Layer spacing, interlayer binding energy and mean nearest-neighbour distance for sheets that contain aluminium

Calculations with PBE+D3(BJ) in GPAW 26.7.0 provided the layer spacing, interlayer binding energy and mean nearest-neighbour distance for the 7 sheets that contain aluminium in the following table.

```
crystal                             form  layer spacing (Å)  binding energy of the two layers (J/m²)  mean nearest-neighbour distance (Å)
Al2GeI2            turned 180°, I over I             10.557                                   0.1895                                2.742
Al2TeSe          turned 180°, Se over Te              8.994                                   0.1850                                2.550
Al2SeS            turned 180°, Se over S              8.579                                   0.1904                                2.385
AlInCdS4  turned 180°, S over a deeper S             12.493                                   0.2810                                2.376
ZnAl2S4           turned 180°, S over Al             11.787                                   0.7224                                2.281
Al2CuS4               parallel, S over S             12.485                                   0.5424                                2.259
AlInO3    turned 180°, O over a deeper O              7.367                                   0.3896                                1.982
```

On the whole, the interlayer binding energy runs against the mean nearest-neighbour distance, with a larger mean nearest-neighbour distance usually accompanied by a lower interlayer binding energy. This does not hold for ZnAl2S4 and AlInO3. The mean nearest-neighbour distance of ZnAl2S4 is larger (2.281 Å against 1.982 Å), while its interlayer binding energy is higher (0.7224 J/m² against 0.3896 J/m²).